The table collects the calculated band gaps of 6 crystals of space group I4mm that contain nitrogen, obtained with PW91 as implemented in SIESTA 5.4.2. The crystal structures had previously been relaxed with PBEsol. No calculation is required for the mean atomic mass, which is determined by the formula.

| crystal | mean atomic mass (u) | band gap (eV) |
|---|---|---|
| ScAlGaN3 | 30.6 | 0.79 |
| YScAlN3 | 33.8 | 0.34 |
| ScAlInN3 | 38.1 | 0.84 |
| ZrHfNbN3 | 67.4 | 0.00 |
| HfRuMoN3 | 69.6 | 0.00 |
| Hf2TiCN2 | 74.1 | 0.00 |

A mean band gap of 0.66 eV is obtained for the 3 crystals that contain scandium, and one of 0.00 eV for the rest. Crystals with a higher mean atomic mass tend to have a smaller band gap. One deviation is seen for ScAlInN3 compared with ScAlGaN3: the mean atomic mass is higher for ScAlInN3 (38.1 u) than for ScAlGaN3 (30.6 u), whereas the band gap of ScAlInN3 (0.84 eV) is larger than that of ScAlGaN3 (0.79 eV).

It is generally found that PW91 gives band gaps smaller than those measured.